## Exercise: Debye temperature, formation energy and Young's modulus for a set of crystals of space group C2 that contain antimony

The values in the table were not taken from experiment but calculated with PET-MAD-S 1.6 in UPET 0.3.1: they gave the Debye temperature, formation energy and Young's modulus of 9 crystals of space group C2 that contain antimony.

| crystal | elastic Debye temperature (K) | formation energy (eV/atom) | Young's modulus (GPa) |
|---|---|---|---|
| Al5Sb2AsN2 | 410 | -0.5252 | 118.14 |
| Al3Ga2InSb4P2 | 292 | -0.3157 | 80.40 |
| In5Sb2AsN2 | 251 | -0.0528 | 78.44 |
| Ga2In4Sb3As2P | 241 | -0.2872 | 69.40 |
| Cd2Si2Sb3P | 250 | -0.0415 | 67.85 |
| Cd2Sn2Sb3P | 200 | -0.0958 | 52.84 |
| Cd2Sn2BiSb3 | 174 | -0.0594 | 46.88 |
| Cd2Pb2Sb3P | 163 | 0.0158 | 42.22 |
| Cd2Sn2Bi3Sb | 152 | 0.0054 | 41.06 |

When the crystals were compared by formation energy and by Young's modulus, a higher formation energy was mostly matched by a lower Young's modulus. One exception was In5Sb2AsN2. Its formation energy of -0.0528 eV/atom was higher than the -0.0958 eV/atom of Cd2Sn2Sb3P, but its Young's modulus of 78.44 GPa was higher than the 52.84 GPa of Cd2Sn2Sb3P. The formation energy was highest for Cd2Pb2Sb3P and lowest for Al5Sb2AsN2, with values of 0.0158 eV/atom and -0.5252 eV/atom. Whether all of these crystals can actually be made was not settled by the calculations, and some of them exist only on paper.